Each of the 8 crystals of two elements below was calculated with MS0 in VASP 6.6.1, and the table gives the resulting density of states near the Fermi level and volume per atom.

| crystal | structure | DOS within 0.2 eV of the Fermi level (states/eV per atom) | volume per atom (Å³) |
|---|---|---|---|
| TaCo3 | Cu3Au type | 0.53 | 11.509 |
| HfBe2 | P6/mmm | 0.52 | 12.875 |
| IrRu3 | P6_3/mmc | 0.81 | 13.449 |
| NbRh3 | Cu3Au type | 0.43 | 14.314 |
| Zr2N | Pnnm | 0.46 | 16.087 |
| GaSe | I4/mmm | 0.13 | 20.414 |
| BaSi2 | CdI2 type | 0.20 | 25.643 |
| BaSi2 | C2/m | 0.32 | 25.981 |

The volume per atom is largest for BaSi2 (C2/m) (25.981 Å³) and smallest for TaCo3 (11.509 Å³). As a tendency, the crystals with the larger volumes per atom are those with the lower densities of states near the Fermi level, with some exceptions. BaSi2 (C2/m) and GaSe go the other way. Although the volume per atom of BaSi2 (C2/m) is larger (25.981 Å³ versus 20.414 Å³), its density of states near the Fermi level of 0.32 states/eV per atom is higher than the 0.13 states/eV per atom found for GaSe.